**Mean nearest-neighbour distance, lattice thermal conductivity at 300 K and density of crystals of three elements**

Here we collect the mean nearest-neighbour distance, lattice thermal conductivity at 300 K and density of 6 crystals of three elements. Every value was calculated with PET-OMat-S+D3(BJ), using UPET.

```
crystal     structure  mean nearest-neighbour distance (Å)  lattice thermal conductivity at 300 K (W/(m K))  density (g/cm³)
ScAuSi   half-Heusler                               2.6513                                            11.07             7.81
ScAuGe   half-Heusler                               2.6888                                            12.98             8.73
CaSb2O6         P-31m                               2.0549                                            11.46             5.19
Al5InP6          C222                               2.3749                                            25.47             2.87
CuSi2P3          Imm2                               2.2245                                            21.01             3.36
VFeSb    half-Heusler                               2.4771                                            24.67             8.11
```

The density and the mean nearest-neighbour distance mostly go up together in this table: a higher density usually comes with a larger mean nearest-neighbour distance. CaSb2O6 goes against this: its density is higher than that of Al5InP6 (5.19 g/cm³ against 2.87 g/cm³), yet its mean nearest-neighbour distance is smaller (2.0549 Å against 2.3749 Å).